### Computed values of maximum atomic spin moment and maximum atomic orbital moment for point defects in crystals that contain oxygen

For this report, the maximum atomic spin moment and maximum atomic orbital moment of 13 point defects in crystals that contain oxygen were calculated with PBEsol+SOC using VASP, and the results are collected in the following table. These calculations start from crystal structures which had been relaxed with HSE06 beforehand.

| crystal | crystal structure | defect | max. spin moment of an atom (μB) | max. orbital moment of an atom (μB) |
|---|---|---|---|---|
| ZnAl2O4 | spinel | Co-doped, cell of 28 atoms | 2.5 | 0.17 |
| SiO2 | P4_2/mnm | Cr-doped, cell of 48 atoms | 1.9 | 0.04 |
| TiO2 | P4_2/mnm | Cr-doped, cell of 24 atoms | 1.9 | 0.07 |
| HfO2 | P4_2/nmc | Cr-doped, cell of 24 atoms | 1.8 | 0.04 |
| MgO | rock salt | Pd-doped, cell of 54 atoms | 1.2 | 0.16 |
| In2O3 | R-3c | 25% Cu | 0.9 | 0.08 |
| BaMoO4 | I4_1/a | Ti-doped, cell of 24 atoms | 0.6 | 0.00 |
| Sr3GeO5 | P-43m | Ge vacancy, cell of 35 atoms | 0.5 | 0.00 |
| Si2N2O | Cmc2_1 | Ir-doped, cell of 60 atoms | 0.5 | 0.02 |
| Li3NbO4 | I-43m | N-doped, cell of 32 atoms | 0.5 | 0.00 |
| SrTiO3 | I4/mcm | Si-doped, cell of 40 atoms | 0.5 | 0.00 |
| Bi2S3O12 | C2/c | P-doped, cell of 34 atoms | 0.4 | 0.01 |
| Li3PO4 | Pmn2_1 | Br-doped, cell of 32 atoms | 0.3 | 0.01 |

There is a tendency in the table for a larger maximum atomic orbital moment to go together with a larger maximum atomic spin moment, even if not every crystal fits it. An example that breaks the trend is P-doped Bi2S3O12, whose maximum atomic orbital moment of 0.01 μB is larger than the 0.00 μB of Ti-doped BaMoO4, but whose maximum atomic spin moment of 0.4 μB is smaller than the 0.6 μB of Ti-doped BaMoO4. The same kind of deviation also appears for Br-doped Li3PO4 and the Ge vacancy in Sr3GeO5. Although Br-doped Li3PO4 has the larger maximum atomic orbital moment, with 0.01 μB compared to 0.00 μB for the Ge vacancy in Sr3GeO5, its maximum atomic spin moment is smaller, at 0.3 μB against 0.5 μB.